Calculated band gap, density and volume per atom of crystals that contain cadmium

We calculate the band gap, density and volume per atom of 12 crystals that contain cadmium with HISS, using the unnamed code, and collect the values in the table below.

```
crystal          structure  band gap (eV)  density (g/cm³)  volume per atom (Å³)
CdO               wurtzite           1.88            6.664                 16.00
Cd2Ge2AsP3              C2           1.90            4.911                 22.74
Mn3Cd2Re3Ge4          Cmmm           0.00            9.541                 17.97
CdRe3Ge2            P6/mmm           0.00           12.871                 17.55
Cd2Ge2As3P              C2           1.23            5.391                 24.10
CdSiP2               I-42d           2.27            4.010                 20.96
ZnCd3S4               P3m1           2.82            4.655                 23.67
Cd4CuPt             P4/mmm           0.00            9.210                 21.28
CdSe              wurtzite           1.96            5.575                 28.50
Be4CdTe5             I-4m2           2.73            5.337                 24.47
ZnCd3Te4              P3m1           1.95            5.709                 33.20
Cd2Cu         antifluorite           0.00            7.741                 20.62
```

A larger band gap tends to go with a lower density in this table. The tendency does not hold between CdSe and Cd2Ge2AsP3: the band gap is 1.96 eV for CdSe and 1.90 eV for Cd2Ge2AsP3, but the density is 5.575 g/cm³ for CdSe and 4.911 g/cm³ for Cd2Ge2AsP3, so CdSe has the higher density.

Whether each of these crystals can actually be made lies outside what such calculations show, and some exist only on paper.